**Computed minimum direct gap, electron affinity and ionisation energy of selected films that contain tin**

This brief collects calculated values of minimum direct gap, electron affinity and ionisation energy for 11 films that contain tin. All calculations were done with r2SCAN in the unnamed code. The structures used here come from an earlier relaxation with PBE.

```
crystal               crystal structure                     film  minimum direct gap (eV)  electron affinity (eV)  ionisation energy (eV)
Ge2Sn2C(010)                         Cm                    7.9 Å                    0.292                   4.261                     4.5
SiSnC2(11-20)                    P6_3mc                    8.4 Å                    0.541                   4.296                     4.8
Si3GeSnC3(11-20)                   P3m1                    6.8 Å                    0.542                   4.331                     4.8
GeSn4C3(11-20)                      R3m                    7.5 Å                    0.633                   4.165                     4.7
Ca2Zn3SnSb4(10-11)                    –  14 Å, Sn at the surface                    0.686                   3.238                     3.9
Sn4PbTe2S3(11-20)                   R3m                    6.5 Å                    0.704                   3.885                     4.5
Cs2SnI6(111)                      Fm-3m                   13.9 Å                    0.738                   5.267                     6.0
Si3GeSn2C4(11-20)                  P3m1                    3.4 Å                    1.067                   3.813                     4.9
Mg2Zn3SnSe3S3(10-10)               P31m                   18.1 Å                    1.656                   3.328                     5.0
SnO2(0001)                       P3_221                    8.5 Å                    2.284                   5.667                     7.9
Si2GeSn(11-20)                     P3m1          4.1 Å, H-capped                    2.977                   2.822                     5.6
```

- The minimum direct gap is largest for Si2GeSn(11-20) and smallest for Ge2Sn2C(010), with values of 2.977 eV and 0.292 eV.
- On the whole, the ionisation energy and the minimum direct gap rise together: a higher ionisation energy mostly goes with a larger minimum direct gap.
- The trend does not hold for SiSnC2(11-20) and Ca2Zn3SnSb4(10-11). Although SiSnC2(11-20) has a higher ionisation energy (4.8 eV versus 3.9 eV), its minimum direct gap is smaller, at 0.541 eV compared with 0.686 eV.
- A further case is Si3GeSnC3(11-20) compared with Sn4PbTe2S3(11-20). Although Si3GeSnC3(11-20) has the higher ionisation energy (4.8 eV versus 4.5 eV), its minimum direct gap is smaller, at 0.542 eV versus 0.704 eV.
- Taking only the 5 crystals that contain carbon, the minimum direct gap averages 0.615 eV. The remaining crystals average 1.507 eV.